Calculations with PBEsol in SIESTA gave electron affinity, minimum direct gap and ionisation energy for 7 films with (110) faces, as tabulated below. Crystal structures were relaxed beforehand with r2SCAN.

```
crystal,crystal structure,film,electron affinity (eV),minimum direct gap (eV),ionisation energy (eV)
ZrSiO4(110),I4_1/amd,7.0 Å,3.70,4.1,7.7
AlN(110),zinc blende,9.3 Å,2.95,3.0,5.7
Cs2PtH3F3(110),Fmm2,6.2 Å,2.55,2.6,5.2
SiC(110),zinc blende,"6.2 Å, H-capped",2.77,2.4,5.2
BaO2(110),I4/mmm,10.7 Å,0.41,2.4,2.8
LaSO(110),Cmce,10.7 Å,1.61,2.0,3.5
Ge(110),Ia-3,"4.9 Å, H-capped",3.24,1.6,4.8
```

The largest minimum direct gap in the table belongs to ZrSiO4(110) at 4.1 eV, the smallest to Ge(110) at 1.6 eV. Ionisation energy generally follows minimum direct gap: crystals whose minimum direct gap is larger mostly have a higher ionisation energy. Compare BaO2(110) and Ge(110): BaO2(110) has the larger minimum direct gap (2.4 eV, 1.6 eV), yet its ionisation energy of 2.8 eV is lower than that of Ge(110), 4.8 eV.